Work function and density of states near the Fermi level of films that contain germanium: calculated values

This table gathers work function and density of states near the Fermi level for 15 films that contain germanium. All of them came from WC calculations run in SIESTA. The structures used here had first been relaxed with PBEsol.

```
crystal	crystal structure	film	work function (eV)	DOS within 0.2 eV of the Fermi level (states/eV per atom)
SrPd2Ge2(100)	I4/mmm	4.4 Å	3.49	0.592
LaAuGe(11-20)	P6_3mc	6.7 Å	3.61	0.556
Ta3Ga2Si3Ge(001)	–	13 Å, Ga at the surface	3.93	0.440
Ti2Si3Ge(100)	C2	8.4 Å	4.09	0.485
Ti7Ru14Si5Ge2(110)	–	15 Å, Ge at the surface	4.15	0.313
Ta3Si5Ge(001)	C2	19.8 Å	4.19	0.536
Nb3W3Si8Ge4(001)	–	12 Å, Ge at the surface	4.21	0.477
TaWGe4(100)	Cmmm	4.7 Å	4.43	0.774
ScTaGe4(110)	F222	6.6 Å	4.46	0.440
Pd2SiGe(100)	Pmn2_1	5.2 Å	4.54	0.362
NiGe(100)	Pnma	10.6 Å	4.57	0.438
Mn3Ge(111)	Cu3Au type	4.1 Å	4.65	0.940
SnGeSiC(11-20)	R3m	5.6 Å	4.75	0.421
Ta3Pt2Si3Ge(001)	–	13 Å, Pt at the surface	4.76	0.538
GeSb2Te4(10-11)	R-3m	7.3 Å	4.83	0.671
```

In this table, the work function and the density of states near the Fermi level showed no clear relation to each other.